For 8 point defects in crystals that contain calcium, we calculated the defect formation energy and gap between filled and empty levels with PBEsol as implemented in GPAW.

```
crystal     crystal structure                                                                     defect  defect formation energy (eV)  gap between filled and empty levels (eV)
Ca3Ag3AsP2                P-6                        P vacancy (next to 6 Ag and 3 Ca), cell of 26 atoms                          2.15                                       0.0
CaZn2P2                 P-3m1                                               Zn vacancy, cell of 29 atoms                          2.29                                       0.0
CaMg5Te6                   Cm                                 Mg vacancy (site 3 of 5), cell of 23 atoms                          3.17                                       1.0
CaH2                     Pnma                                               Ca vacancy, cell of 23 atoms                          3.85                                       2.2
CaBrF                  P4/nmm                                               Br vacancy, cell of 23 atoms                          4.22                                       0.2
CaTi2PbO6                Pmm2                                  O vacancy (site 4 of 4), cell of 29 atoms                          4.87                                       0.3
CaF2                   I4/mmm  F interstitial, +1.5% biaxial strain in the (001) plane, cell of 25 atoms                          6.97                                       0.0
CaMgC2O6                  R-3                                                C vacancy, cell of 39 atoms                         10.18                                       0.0
```

In this table, the gap between filled and empty levels and the defect formation energy show no clear relation. Only neutral defects are treated. The energies assume that atoms are exchanged with the pure elements.